Here we look at 9 crystals that contain molybdenum. Their densities of states near the Fermi level were calculated with WC in Quantum ESPRESSO 7.5 and are given in the table. The crystal structures had been relaxed with r2SCAN before these calculations. The mean atomic mass in the table is not a result of the calculations. It follows directly from the formula.

```
crystal	structure	DOS within 0.2 eV of the Fermi level (states/eV per atom)	mean atomic mass (u)
VMoO5	I4mm	0.3	32
ZrMoCN	R3m	0.4	53
Nb2Mo2CN3	P3m1	0.4	54
MoO2	P4_2/mnm	0.4	43
Hf2Mo2CN3	R-3m	0.4	75
NbMo2	P-3m1	0.5	95
AlWMo2	P2/m	0.7	101
TaV2MoGe2	P4mm	0.8	87
Ti2Mo3	C2/m	1.1	77
```

The density of states near the Fermi level and the mean atomic mass mostly rise together here. Not every pair fits. Ti2Mo3 has a density of states near the Fermi level of 1.1 states/eV per atom and NbMo2 one of 0.5 states/eV per atom, so the density of states near the Fermi level of Ti2Mo3 is higher, but the mean atomic mass of Ti2Mo3 is lower: 77 u, compared with 95 u for NbMo2.

Ti2Mo3 has the highest density of states near the Fermi level here, 1.1 states/eV per atom, while VMoO5 has the lowest density of states near the Fermi level, 0.3 states/eV per atom. The 3 crystals that contain carbon have a mean density of states near the Fermi level of 0.4 states/eV per atom, the others one of 0.6 states/eV per atom.